We calculate the mean nearest-neighbour distance, formation energy, density and minimum direct gap of 16 crystals of space group P4/nmm with rev-vdW-DF2 in VASP and collect the values in the table below.

\begin{tabular}{lrrrr}
\hline
crystal & mean nearest-neighbour distance (Å) & formation energy (eV/atom) & density (g/cm³) & minimum direct gap (eV) \\
\hline
ZnPtO2 & 2.061 & -0.638 & 9.811 & 0.81 \\
ZnPb2O3 & 2.234 & -1.220 & 7.718 & 1.15 \\
BiClO & 2.579 & -1.464 & 7.670 & 2.91 \\
CdGeO2 & 2.185 & -0.950 & 6.071 & 1.72 \\
SrBiS2F & 2.573 & -1.947 & 5.524 & 0.78 \\
ZnSe & 2.533 & -0.510 & 5.330 & 1.53 \\
CaSn2O3 & 2.250 & -1.883 & 5.327 & 1.59 \\
BaSnF4 & 2.344 & -3.226 & 5.279 & 3.59 \\
SrSnF4 & 2.280 & -3.207 & 4.907 & 3.65 \\
GeSnF4 & 2.181 & -2.158 & 4.859 & 2.84 \\
GeSnS2 & 2.651 & -0.312 & 4.509 & 0.42 \\
MgSn2S3 & 2.642 & -0.699 & 3.847 & 0.74 \\
BaGeCl4 & 2.720 & -1.827 & 3.642 & 2.91 \\
RbLiSe & 2.923 & -1.252 & 3.619 & 2.38 \\
SrGeCl4 & 2.674 & -1.729 & 3.327 & 3.14 \\
KLiSe & 2.872 & -1.270 & 2.861 & 2.57 \\
\hline
\end{tabular}

The mean nearest-neighbour distance ranges from 2.061 Å for ZnPtO2 to 2.923 Å for RbLiSe. The density and the mean nearest-neighbour distance largely move in opposite directions. BiClO and GeSnF4 go against this tendency: BiClO has the higher density (7.670 g/cm³ against 4.859 g/cm³), yet its mean nearest-neighbour distance is larger (2.579 Å against 2.181 Å).